We calculated the maximum atomic spin moment and substitution energy for 9 point defects in crystals that contain aluminium with PBEsol in GPAW, and the results are listed below.

```
crystal    crystal structure                             defect  max. spin moment of an atom (μB)  substitution energy (eV)
AlCo               CsCl type         Ru-doped, cell of 32 atoms                             1.398                     2.616
AlGaCl6                    –  Zn-doped, sheet, cell of 32 atoms                             0.055                     2.134
MnAl2Cu               P4/mmm         Ni-doped, cell of 32 atoms                             2.057                    −0.871
Al9Co7                 Pm-3m         Zn-doped, cell of 32 atoms                             0.218                     0.822
V3Al                   Pm-3n         Zn-doped, cell of 32 atoms                             0.000                     0.600
AlInO3                   R3c         Pb-doped, cell of 40 atoms                             0.207                     2.381
AlFeBi2O6                 R3         Sn-doped, cell of 40 atoms                             3.843                    −0.044
AlFe3                  Fm-3m         Sn-doped, cell of 32 atoms                             2.391                     0.974
FeAl2O4               spinel         Au-doped, cell of 28 atoms                             3.583                     2.538
```

The maximum atomic spin moment runs from 0.000 μB for Zn-doped V3Al up to 3.843 μB for Sn-doped AlFeBi2O6. The substitution energy does not follow the maximum atomic spin moment in any clear way for these crystals. Averaged over the 3 crystals that contain iron, the maximum atomic spin moment is 3.272 μB. Over all the others, it is 0.656 μB.

All defects here are neutral, and their energies are for atoms exchanged with the pure elements.